## Computed surface energy and density of states near the Fermi level of films that contain molybdenum

Here we have 9 films that contain molybdenum, and the table gives their surface energy and density of states near the Fermi level as we calculate them with PBE in GPAW.

```json
[
  {"crystal": "MoP2(100)", "crystal structure": "C2/m", "film": "11.2 Å", "surface energy (J/m²)": 1.455, "DOS within 0.2 eV of the Fermi level (states/eV per atom)": 0.40},
  {"crystal": "MoGe2(101)", "crystal structure": "I4/mmm", "film": "15.5 Å", "surface energy (J/m²)": 1.518, "DOS within 0.2 eV of the Fermi level (states/eV per atom)": 0.48},
  {"crystal": "TiMoSi4(110)", "crystal structure": "F222", "film": "8.2 Å", "surface energy (J/m²)": 2.269, "DOS within 0.2 eV of the Fermi level (states/eV per atom)": 0.52},
  {"crystal": "MoGe(10-10)", "crystal structure": "P6/mmm", "film": "10.9 Å", "surface energy (J/m²)": 1.710, "DOS within 0.2 eV of the Fermi level (states/eV per atom)": 0.60},
  {"crystal": "TiMoP2(010)", "crystal structure": "Imm2", "film": "6.6 Å", "surface energy (J/m²)": 2.195, "DOS within 0.2 eV of the Fermi level (states/eV per atom)": 0.75},
  {"crystal": "Nb3Mo4(100)", "crystal structure": "C2/m", "film": "10.1 Å", "surface energy (J/m²)": 3.077, "DOS within 0.2 eV of the Fermi level (states/eV per atom)": 1.04},
  {"crystal": "Ta3Co2Mo(110)", "crystal structure": "Fmm2", "film": "8.6 Å", "surface energy (J/m²)": 2.819, "DOS within 0.2 eV of the Fermi level (states/eV per atom)": 1.09},
  {"crystal": "AlMo3(010)", "crystal structure": "Immm", "film": "4.4 Å", "surface energy (J/m²)": 2.347, "DOS within 0.2 eV of the Fermi level (states/eV per atom)": 1.16},
  {"crystal": "CoNiMo2(110)", "crystal structure": "Pmmm", "film": "6.5 Å", "surface energy (J/m²)": 2.498, "DOS within 0.2 eV of the Fermi level (states/eV per atom)": 1.35}
]
```

The table shows a clear tendency. Crystals whose density of states near the Fermi level is higher mostly have a surface energy that is higher too. AlMo3(010) breaks this: its density of states near the Fermi level is 1.16 states/eV per atom against 1.04 states/eV per atom for Nb3Mo4(100), so it has the higher density of states near the Fermi level, yet its surface energy of 2.347 J/m² is lower than the 3.077 J/m² of Nb3Mo4(100). Of all these crystals, MoP2(100) shows the lowest surface energy at 1.455 J/m², while Nb3Mo4(100) reaches 3.077 J/m², the highest surface energy here.